### Calculated mean nearest-neighbour distance and density of elemental crystals

This entry gives the calculated mean nearest-neighbour distance and density for 10 elemental crystals, obtained with MACE-MPA-0 in MACE.

```
crystal,structure,mean nearest-neighbour distance (Å),density (g/cm³)
Er,fcc,3.514,9.05
Pb,diamond,3.023,8.09
Ag,fcc,2.943,9.94
Mo,fcc,2.847,9.76
Pt,I4/mmm,2.741,20.34
Ta,Pm-3n,2.732,16.08
Nb,I4/mmm,2.719,8.40
W,Ibam,2.631,18.34
Cu,P6_3/mmc,2.572,8.76
Co,Cmcm,2.409,8.52
```

No clear pattern connects the densities in this table with the mean nearest-neighbour distances. At 3.514 Å, the mean nearest-neighbour distance of Er is the largest in the table. The smallest mean nearest-neighbour distance belongs to Co, with 2.409 Å.